Below are Poisson's ratio and maximum zone-centre phonon frequency without LO shift for 7 crystals of space group P-3m1. The values were computed with PET-OMat-S, using UPET.

| crystal | Poisson's ratio | max. phonon at Γ, no LO shift (cm⁻¹) |
|---|---|---|
| InCu2Ag | 0.3934 | 194.17 |
| Ru2W | 0.3869 | 206.04 |
| AlCu2Ag | 0.3597 | 304.79 |
| TiNb3Al2Rh6 | 0.4568 | 332.44 |
| LiIrS2 | 0.2818 | 341.22 |
| TiTaN2 | 0.2745 | 517.29 |
| CsMo2BiO8 | 0.2840 | 881.09 |

Maximum zone-centre phonon frequency without LO shift: maximum 881.09 cm⁻¹ (CsMo2BiO8), minimum 194.17 cm⁻¹ (InCu2Ag). In most cases, the higher the maximum zone-centre phonon frequency without LO shift, the lower the Poisson's ratio. The tendency does not hold for TiNb3Al2Rh6 and Ru2W. Although the maximum zone-centre phonon frequency without LO shift of TiNb3Al2Rh6 (332.44 cm⁻¹) is higher than that of Ru2W (206.04 cm⁻¹), its Poisson's ratio (0.4568) is higher than that of Ru2W (0.3869).